The maximum shift of a host atom and gap between filled and empty levels of point defects in crystals that contain cadmium

What follows is a table of 17 point defects in crystals that contain cadmium. The maximum shift of a host atom and gap between filled and empty levels given for each were calculated in Quantum ESPRESSO 7.5 with PBE.

```
crystal     crystal structure                                                                       defect  max. shift of a host atom (Å)  gap between filled and empty levels (eV)
Cs4CdHgTe2               R-3m  Cd-on-Hg antisite, −2% biaxial strain in the (0001) plane, cell of 32 atoms                           0.01                                      1.60
Zn2Cd3SeS4                R3m                                    S vacancy (site 2 of 4), cell of 29 atoms                           0.81                                      0.99
ZnCd3S4                 P-43m                                            Cd interstitial, cell of 33 atoms                           0.19                                      0.92
CdSiN2                    R3m                                            Si interstitial, cell of 29 atoms                           0.94                                      0.66
Cd4Te2SeS                P3m1                                                 Se vacancy, cell of 31 atoms                           0.95                                      0.66
ZnCdHgS3                 P3m1                                          Cd-on-Hg antisite, cell of 24 atoms                           0.02                                      0.63
Zn3Cd2SeS4                R3m                                    S vacancy (site 1 of 4), cell of 29 atoms                           0.93                                      0.61
Zn2CdO3                  P3m1                                    O vacancy (site 1 of 6), cell of 35 atoms                           0.30                                      0.53
MgZn3Cd2O6               C222                            Cd-on-Zn antisite (site 2 of 2), cell of 24 atoms                           0.18                                      0.49
ZnCdSe2                Pmc2_1                                            Cd interstitial, cell of 33 atoms                           0.18                                      0.45
Mg2ZnCdO4              P4/mmm                                          Mg-on-Cd antisite, cell of 32 atoms                           0.12                                      0.40
HgCdTe2                   R3m                  Hg-on-Te antisite (next to 1 Cd and 3 Hg), cell of 28 atoms                           0.45                                      0.00
MgZnCd2Te4                I-4                                                 Mg vacancy, cell of 31 atoms                           0.19                                      0.00
CdTe              zinc blende                                                 Cd vacancy, cell of 31 atoms                           0.24                                      0.00
MgCdO2                   P3m1                                                 Cd vacancy, cell of 35 atoms                           0.24                                      0.00
In2CdO4                spinel                                             H interstitial, cell of 29 atoms                           0.42                                      0.00
CdHgSeS                  P3m1                                            Li interstitial, cell of 37 atoms                           0.18                                      0.00
```

The largest maximum shift of a host atom in the table belongs to the Se vacancy in Cd4Te2SeS (0.95 Å), the smallest to the Cd-on-Hg antisite in Cs4CdHgTe2 (0.01 Å). Between the maximum shift of a host atom and the gap between filled and empty levels no clear relation can be seen in this table. Taking the 5 crystals that contain selenium on their own, we find a mean maximum shift of a host atom of 0.61 Å. For the remaining crystals the mean is 0.27 Å.